### Calculated surface energy, work function and density of states near the Fermi level for films that contain titanium

This update covers 11 films that contain titanium, with the surface energy, work function and density of states near the Fermi level of each calculated with LDA in Quantum ESPRESSO 7.5.

```
crystal	crystal structure	film	surface energy (J/m²)	work function (eV)	DOS within 0.2 eV of the Fermi level (states/eV per atom)
Ba2TiNbS6(10-10)	P-3m1	17.3 Å	0.38	3.9	0.11
Ti5WC6(100)	C2/m	12.8 Å	2.07	4.4	0.24
TiTaSi4(010)	P2_1/m	7.1 Å	1.75	4.6	0.41
Ti2N(001)	I4_1/amd	8.7 Å	2.32	3.8	0.55
TiVSi4(001)	P2/c	8.7 Å	2.33	4.9	0.59
TiSi2(001)	Cmcm	3.5 Å	2.06	4.5	0.72
Ti3MoN2(100)	Imm2	4.1 Å	2.21	3.7	0.80
TiMo(010)	Cmmm	13.8 Å	2.53	4.9	1.13
TiSi(001)	Pnma	4.9 Å	2.79	4.6	1.18
TiFeCoRe(110)	P4mm	4.2 Å	2.65	4.7	1.24
HfTi2(110)	C2/m	8.6 Å	2.23	3.7	1.39
```

On the whole, the surface energy follows the density of states near the Fermi level upward, although some crystals may not fit the trend. HfTi2(110) and TiMo(010) go against this. The density of states near the Fermi level of HfTi2(110) is higher (1.39 states/eV per atom versus 1.13 states/eV per atom), but its surface energy, 2.23 J/m², is lower than the 2.53 J/m² of TiMo(010). Ti2N(001) and TiSi2(001) break the tendency too, since TiSi2(001) reaches the higher density of states near the Fermi level (0.72 states/eV per atom against 0.55 states/eV per atom) but ends up with the lower surface energy (2.06 J/m² against 2.32 J/m²). Of the crystals in the table, TiSi(001) has the highest surface energy, at 2.79 J/m², and Ba2TiNbS6(10-10) the lowest, at 0.38 J/m².